Crystals that contain tungsten and their mean nearest-neighbour distance, density and formation energy

We calculate the mean nearest-neighbour distance, density and formation energy of 19 crystals that contain tungsten with PBE in VASP, and the following table reports the results. The column of mean atomic masses follows from the formulas and owes nothing to the calculations.

| crystal | structure | mean nearest-neighbour distance (Å) | density (g/cm³) | mean atomic mass (u) | formation energy (eV/atom) |
|---|---|---|---|---|---|
| NaNbWO6 | R3 | 1.928 | 5.52 | 44.0 | −2.376 |
| Co3WSi8 | Cmmm | 2.333 | 5.86 | 48.8 | −0.218 |
| VWMo2Si8 | I-4m2 | 2.584 | 6.71 | 54.3 | −0.436 |
| ZrWSi4 | Amm2 | 2.595 | 6.94 | 64.6 | −0.253 |
| Nb2RuWO8 | P-1 | 2.014 | 7.85 | 49.9 | −1.876 |
| Ti2WC3 | I4/mmm | 2.150 | 8.54 | 52.6 | −0.623 |
| CrWB4 | P-6m2 | 1.901 | 9.01 | 46.5 | −0.367 |
| W3MoSi6Ge2 | C2/m | 2.625 | 9.44 | 80.1 | −0.254 |
| Ir2RuWO8 | Pmmm | 1.981 | 9.96 | 66.4 | −1.141 |
| TiWN2 | P-6 | 2.029 | 10.13 | 64.9 | −0.990 |
| Ta2WGe6 | C222 | 2.661 | 11.24 | 109.1 | −0.090 |
| Hf3W4Si5 | Cm | 2.540 | 11.65 | 117.6 | −0.086 |
| TaWMoN3 | P3m1 | 2.196 | 13.22 | 83.8 | −0.501 |
| W5Mo3N8 | Cm | 2.162 | 13.39 | 82.4 | −0.290 |
| TiW2 | CdI2 type | 2.736 | 14.26 | 138.5 | −0.072 |
| HfTa2W4N7 | C2/m | 2.153 | 14.90 | 98.1 | −0.515 |
| W3Mo | Cu3Au type | 2.850 | 16.42 | 161.9 | 0.470 |
| TcW3 | Pm-3n | 2.578 | 17.18 | 162.1 | 0.049 |
| Au3Pt3WMo | I4mm | 2.786 | 18.29 | 182.0 | 0.293 |

For the mean nearest-neighbour distance, W3Mo marks the upper end of the table at 2.850 Å, and CrWB4 marks the lower end at 1.901 Å. Crystals with a larger mean nearest-neighbour distance mostly have a higher formation energy as well. Compare Ti2WC3 with CrWB4. The mean nearest-neighbour distance of Ti2WC3 is larger (2.150 Å against 1.901 Å), while its formation energy is lower (−0.623 eV/atom against −0.367 eV/atom). A comparison of W3MoSi6Ge2 with Hf3W4Si5 gives one more exception. The mean nearest-neighbour distance is larger for W3MoSi6Ge2 (2.625 Å) than for Hf3W4Si5 (2.540 Å), but the formation energy is lower for W3MoSi6Ge2 (−0.254 eV/atom) than for Hf3W4Si5 (−0.086 eV/atom). NaNbWO6 and CrWB4 have nearly the same mean nearest-neighbour distance, 1.928 Å and 1.901 Å, yet their formation energy differs clearly: −2.376 eV/atom against −0.367 eV/atom.